### Density of states near the Fermi level and formation energy of crystals that contain gallium

The table lists the density of states near the Fermi level and formation energy of 16 crystals that contain gallium, calculated with PBE in VASP.

```
crystal,structure,DOS within 0.2 eV of the Fermi level (states/eV per atom),formation energy (eV/atom)
AlGa3AsPN2,Cm,0.02,-0.3410
Ga4Sb2AsP,R3m,0.04,-0.2156
Ga2InAsN2,I-4m2,0.13,-0.0248
Al2GaAsN2,Imm2,0.14,-0.6638
Cr2GaAuO4,C2/m,0.18,-1.4162
Mg3GaAu3Sb,R3m,0.31,-0.3062
Li2GaPt,F-43m,0.34,-0.6622
GaCd3C,Pm-3m,0.37,0.7379
GaHg2PtPb2,R-3m,0.38,-0.0471
Ga2Pt,I4/mcm,0.39,-0.4642
GaTlSeS,P4/mmm,0.44,-0.2304
Zn2GaNi3,P4/mmm,0.52,-0.2934
AlGaCo2,P4/mmm,0.53,-0.4386
Mg4GaNi5,P4/m,0.60,-0.2341
Ga2Co3Ag3,Pmmm,0.82,0.1548
NdGaGe,P-6m2,1.44,-0.6666
```

GaCd3C has the highest formation energy in the table, at 0.7379 eV/atom, and Cr2GaAuO4 the lowest, at −1.4162 eV/atom. We see no clear trend linking the formation energy to the density of states near the Fermi level in these data. The formation energy hardly separates Li2GaPt (−0.6622 eV/atom) from NdGaGe (−0.6666 eV/atom), while the density of states near the Fermi level does: 0.34 states/eV per atom against 1.44 states/eV per atom. Whether all of these crystals can be made lies outside what these calculations show, and some of them exist only on paper.